Computed density and lattice parameter a for a set of crystals of space group Pm that contain arsenic

For 7 crystals of space group Pm that contain arsenic I computed the density and lattice parameter a with optB88-vdW in CP2K. The table gives the results.

| crystal | density (g/cm³) | a (Å) |
|---|---|---|
| GaIn3SbAs2P | 5.082 | 6.163 |
| AlGa3As2P2 | 4.168 | 5.611 |
| AlGaIn2As4 | 4.852 | 6.956 |
| AlGa3Sb2As2 | 4.850 | 5.965 |
| TaInAs2Cl2 | 5.326 | 6.093 |
| AlB7As2N6 | 2.759 | 4.350 |
| AlGa3SbAs2P | 4.562 | 5.788 |

As a tendency, I see a larger lattice parameter a in the crystals whose density is higher. One exception is TaInAs2Cl2: its density is higher than that of AlGaIn2As4 (5.326 g/cm³ against 4.852 g/cm³), yet its lattice parameter a is smaller (6.093 Å against 6.956 Å).

The largest lattice parameter a I found is that of AlGaIn2As4 (6.956 Å). The smallest lattice parameter a is that of AlB7As2N6 (4.350 Å). Taking the 3 crystals that contain indium separately, I get a mean lattice parameter a of 6.404 Å. The other crystals average 5.428 Å.